A table of elastic constant C12, shear modulus, density of states near the Fermi level and elastic constant C11 for crystals of space group Pm-3m that contain nitrogen

The table below collects the elastic constant C12, shear modulus, density of states near the Fermi level and elastic constant C11 for 7 crystals of space group Pm-3m that contain nitrogen, computed with LDA in VASP 6.6.1.

```
crystal	C12 (GPa)	shear modulus (GPa)	DOS within 0.2 eV of the Fermi level (states/eV per atom)	C11 (GPa)
InBi3N4	86	72.76	0.2	280
Al3RhN	165	56.71	0.3	232
Sc3AuN	100	60.88	1.3	220
YIn3N4	118	110.48	0.1	314
Sc3InN	59	93.84	0.4	255
Ga3InN4	166	134.72	0.1	339
Ti4C3N	131	215.88	0.2	625
```

Most of the time, the crystal with the higher elastic constant C11 is the one with the lower density of states near the Fermi level. Take Ti4C3N and YIn3N4, though. The elastic constant C11 of Ti4C3N is higher, 625 GPa to 314 GPa, but its density of states near the Fermi level, at 0.2 states/eV per atom, is higher than the 0.1 states/eV per atom of YIn3N4.